Listed here are 8 films with (001) faces that contain oxygen together with their ionisation energy, electron affinity and minimum direct gap, each value having been calculated at the r2SCAN level in VASP 6.6.1. The underlying structures are those obtained from an earlier relaxation with PBEsol.

| crystal | crystal structure | film | ionisation energy (eV) | electron affinity (eV) | minimum direct gap (eV) |
|---|---|---|---|---|---|
| MgGeO3(001) | C2/c | 10.2 Å | 6.66 | 3.4 | 3.31 |
| ZnO(001) | rock salt | 17.1 Å | 5.26 | 3.9 | 2.86 |
| NbInO4(001) | P2/c | 5.1 Å | 7.22 | 4.1 | 3.38 |
| CaTiO3(001) | Pnma | 5.3 Å | 6.32 | 2.8 | 3.59 |
| ZrGeSeO3(001) | – | 10 Å, Se at the surface | 5.07 | 4.4 | 1.09 |
| SiO2(001) | – | 9 Å, O at the surface | 8.41 | 4.2 | 4.26 |
| Mg4Sb2O(001) | I4/mmm | 21.6 Å | 4.37 | 4.2 | 0.73 |
| TiO2(001) | Pbcn | 9.8 Å | 7.33 | 4.4 | 2.91 |

Of all the entries, SiO2(001) shows the highest ionisation energy (8.41 eV) and Mg4Sb2O(001) the lowest (4.37 eV). As a rule, those crystals whose ionisation energy is higher also have a minimum direct gap that is larger. An exception is TiO2(001) compared with CaTiO3(001). Its ionisation energy is higher: 7.33 eV versus 6.32 eV. Its minimum direct gap is smaller: 2.91 eV versus 3.59 eV.